Screening of crystals of space group P4/mmm: density and volume per atom

Calculations with PET-OMat-S in UPET 0.3.1 provided the density and volume per atom of 10 crystals of space group P4/mmm, which are presented in the following table. The mean atomic mass is determined by the formula of each crystal and is therefore independent of the calculations.

```
crystal    mean atomic mass (u)  density (g/cm³)  volume per atom (Å³)
AgPt                        151             15.2                 16.53
KTlI2                       124              5.1                 40.18
In2SbP                       96              6.2                 25.41
HfZn2Al                      84              8.5                 16.52
Ga2Ag                        82              7.3                 18.74
CoCu6Pt                      79             10.8                 12.25
TiTaAl2                      71              7.1                 16.52
ZrHfNbCN2                    67              9.4                 11.88
TiTaC2                       63              9.8                 10.75
Sr2HfTaO6                    63              7.6                 13.80
```

Among the crystals in the table, AgPt has the highest density, at 15.2 g/cm³, and KTlI2 has the lowest density, at 5.1 g/cm³. An inverse relation between volume per atom and density is apparent. Crystals whose volume per atom is larger generally have a lower density, though not in every case. AgPt and ZrHfNbCN2 go against this tendency. AgPt has the larger volume per atom of the two (16.53 Å³ against 11.88 Å³). Yet its density is higher: 15.2 g/cm³ against 9.4 g/cm³. Although AgPt has the larger volume per atom, it is the denser of the two. This follows from the mean atomic mass, which is 151 u for AgPt against 67 u for ZrHfNbCN2. A comparison of AgPt and TiTaAl2 shows that a nearly equal volume per atom (16.53 Å³, 16.52 Å³) can go with a clearly different density (15.2 g/cm³, 7.1 g/cm³).